### The mean nearest-neighbour distance, longitudinal speed of sound and transverse speed of sound of crystals that contain indium, calculated

The table gives mean nearest-neighbour distance, longitudinal speed of sound and transverse speed of sound for 13 crystals that contain indium, calculated with PBEsol in VASP.

```
crystal,mean nearest-neighbour distance (Å),longitudinal speed of sound (km/s),transverse speed of sound (km/s)
Al3InN4 (P-43m),1.9389,8.31,4.620
Al4InAs2P3 (Imm2),2.4138,6.13,3.388
LaScInN3 (I4mm),2.2077,5.83,3.156
In3P2N (P3m1),2.3527,4.72,2.415
AlIn5As3N3 (P3m1),2.2940,4.58,2.313
In3AsP2 (P-4m2),2.5660,4.52,2.452
GaIn3H12 (R-3m),1.8405,4.48,2.790
InCuSeS (Pmm2),2.3686,4.35,2.116
Sc2GaInSe6 (R3),2.6182,4.34,2.059
In4SbP3 (R3m),2.5747,4.21,2.183
In4N3Cl3 (Cm),2.2142,3.38,1.586
InAgAu2 (I-4m2),2.8865,3.37,1.361
NaIn3 (Cu3Au type),3.2702,2.94,1.505
```

Broadly, as the mean nearest-neighbour distance rises here, the transverse speed of sound falls. In3AsP2 and In4N3Cl3 are an exception. The mean nearest-neighbour distance of In3AsP2, 2.5660 Å, exceeds that of In4N3Cl3, 2.2142 Å, yet the transverse speed of sound of In3AsP2 is higher: 2.452 km/s against 1.586 km/s. A further exception is Al4InAs2P3 against AlIn5As3N3. Its mean nearest-neighbour distance is larger, 2.4138 Å to 2.2940 Å, but its transverse speed of sound, 3.388 km/s, is higher than the 2.313 km/s of AlIn5As3N3.